For 8 crystals of space group P6_3mc, the lattice parameter c and maximum zone-centre phonon frequency without LO shift given below were calculated with PBE+D3(BJ) using GPAW.

```
crystal    c (Å)  max. phonon at Γ, no LO shift (cm⁻¹)
GaInTe2  17.1195                                 247.2
In2SeS   16.4249                                 271.8
GaInSe2  16.3788                                 269.7
Al2SeS   16.0364                                 479.2
GaInS2   15.8436                                 328.8
VBiC2    13.6211                                 718.4
ReTeS    13.0838                                 375.8
MoSeS    12.3625                                 438.0
```

- The maximum zone-centre phonon frequency without LO shift is highest for VBiC2, with 718.4 cm⁻¹, and lowest for GaInTe2, with 247.2 cm⁻¹.
- Crystals with a higher maximum zone-centre phonon frequency without LO shift generally have a smaller lattice parameter c.
- Al2SeS has a higher maximum zone-centre phonon frequency without LO shift than ReTeS (479.2 cm⁻¹ against 375.8 cm⁻¹), yet its lattice parameter c is larger, at 16.0364 Å against 13.0838 Å.
- Replacing one element by the heavier members of its group lowers the maximum zone-centre phonon frequency without LO shift at every step: GaInS2 328.8 cm⁻¹, GaInSe2 269.7 cm⁻¹, GaInTe2 247.2 cm⁻¹.
- The mean maximum zone-centre phonon frequency without LO shift is 279.4 cm⁻¹ for the 4 crystals that contain indium and 502.9 cm⁻¹ for all other crystals in the table.